Using SevenNet-l3i5 as implemented in SevenNet, the longitudinal speed of sound, density and volume per atom of 7 crystals of space group Imm2 were calculated. The results are shown below. The mean atomic mass follows from the formula, so it is not a calculated result.

```
crystal    longitudinal speed of sound (km/s)  mean atomic mass (u)  density (g/cm³)  volume per atom (Å³)
ZrHfCrN3                                  6.2                  60.6              9.1                  11.1
CoCu3Ag                                   4.4                  71.5              9.1                  13.1
TiCoRuSi6                                 6.8                  41.8              4.8                  14.6
Ta4Si7Ge                                  6.2                  82.8              9.3                  14.7
AlW2Mo2S8                                 4.5                  64.8              5.9                  18.1
Ag7AuSn                                   3.2                 119.0             10.6                  18.7
Ag4Au4Sn                                  2.9                 148.7             13.2                  18.7
```

Where the mean atomic mass is higher, the longitudinal speed of sound is mostly lower. Not every pair follows the pattern. For Ta4Si7Ge and AlW2Mo2S8, the mean atomic masses are 82.8 u and 64.8 u, so Ta4Si7Ge has the higher mean atomic mass, yet the longitudinal speeds of sound are 6.2 km/s and 4.5 km/s, and the longitudinal speed of sound of Ta4Si7Ge is the higher one.